Band gaps of crystals that contain sulfur

This table gives calculated band gaps for 16 crystals that contain sulfur. The calculations used optB86b-vdW and were run in VASP 6.6.1. The crystal structures were relaxed beforehand with r2SCAN. Mean atomic masses were taken from the formulas rather than calculated.

```
crystal       structure  band gap (eV)  mean atomic mass (u)
Mg4CdSe2S3          R3m           2.10                 46.38
CsLuS2             R-3m           2.00                 93.00
K4HfCS6            Imm2           1.96                 44.94
NaLiS2         P6_3/mmc           1.34                 23.51
Sn2SeS3            Imm2           0.70                 68.76
Cd2SeS             P3m1           0.63                 83.96
Sn2SeS           P4/nmm           0.61                 87.11
TlS              I4/mcm           0.58                118.22
Pb3Se2S           P-3m1           0.38                135.27
Sn3TeSeS           P3m1           0.29                 99.13
ScS           rock salt           0.00                 38.51
ZnCu2PbSe2S2       Fmm2           0.00                 77.72
ZnHgTeS             R3m           0.00                106.41
Mg3Ag2P2S        P4/mmm           0.00                 47.83
Hg4Te2SeS          C2/m           0.00                146.07
Na2Mg3P2S        P4/mmm           0.00                 26.61
```

Averaged over the 3 crystals that contain tellurium, the band gap is 0.10 eV. For the others it is 0.79 eV. Sorting by mean atomic mass leaves the band gap scattered without a visible pattern. These calculations do not show whether all of these crystals can be made. Some of them exist only on paper.